Computed maximum shift of a host atom and density of states near the Fermi level for point defects in crystals that contain titanium

Computed with PBEsol (unnamed code): maximum shift of a host atom and density of states near the Fermi level for 11 point defects in crystals that contain titanium.

```json
[
  {"crystal": "Ti2CN", "crystal structure": "C2/m", "defect": "Ti vacancy (next to 4 C and 2 N), cell of 31 atoms", "max. shift of a host atom (Å)": 0.098, "DOS within 0.4 eV of the Fermi level (states/eV per atom)": 0.238},
  {"crystal": "TiNbC2", "crystal structure": "P4/mmm", "defect": "Ti-on-Nb antisite, cell of 32 atoms", "max. shift of a host atom (Å)": 0.024, "DOS within 0.4 eV of the Fermi level (states/eV per atom)": 0.297},
  {"crystal": "Ti3VO8", "crystal structure": "C2/m", "defect": "V-on-Ti antisite (site 1 of 2), cell of 36 atoms", "max. shift of a host atom (Å)": 0.048, "DOS within 0.4 eV of the Fermi level (states/eV per atom)": 0.328},
  {"crystal": "ZrTi2N3", "crystal structure": "P-3m1", "defect": "N interstitial, cell of 25 atoms", "max. shift of a host atom (Å)": 0.642, "DOS within 0.4 eV of the Fermi level (states/eV per atom)": 0.348},
  {"crystal": "TiMoN2", "crystal structure": "C2/m", "defect": "N vacancy (next to 2 Mo and 4 Ti), cell of 31 atoms", "max. shift of a host atom (Å)": 0.075, "DOS within 0.4 eV of the Fermi level (states/eV per atom)": 0.410},
  {"crystal": "Ti2WMoH2", "crystal structure": "Cm", "defect": "B interstitial, cell of 25 atoms", "max. shift of a host atom (Å)": 1.346, "DOS within 0.4 eV of the Fermi level (states/eV per atom)": 0.534},
  {"crystal": "Ti8C5", "crystal structure": "R-3m", "defect": "Ti vacancy (3-fold site), cell of 25 atoms", "max. shift of a host atom (Å)": 0.069, "DOS within 0.4 eV of the Fermi level (states/eV per atom)": 0.601},
  {"crystal": "TiNbC", "crystal structure": "P3m1", "defect": "N interstitial, cell of 28 atoms", "max. shift of a host atom (Å)": 0.185, "DOS within 0.4 eV of the Fermi level (states/eV per atom)": 0.613},
  {"crystal": "Ti5Ge3N", "crystal structure": "P6_3/mcm", "defect": "Ti vacancy (8-fold site), cell of 35 atoms", "max. shift of a host atom (Å)": 0.098, "DOS within 0.4 eV of the Fermi level (states/eV per atom)": 0.623},
  {"crystal": "Ti6NO", "crystal structure": "P-31c", "defect": "B interstitial, cell of 65 atoms", "max. shift of a host atom (Å)": 0.035, "DOS within 0.4 eV of the Fermi level (states/eV per atom)": 0.734},
  {"crystal": "TiSe", "crystal structure": "Pnma", "defect": "Ti-on-Se antisite, cell of 32 atoms", "max. shift of a host atom (Å)": 0.151, "DOS within 0.4 eV of the Fermi level (states/eV per atom)": 0.749}
]
```

The maximum shift of a host atom ranges from 0.024 Å for the Ti-on-Nb antisite in TiNbC2 to 1.346 Å for the B interstitial in Ti2WMoH2. The maximum shift of a host atom says little about the density of states near the Fermi level here.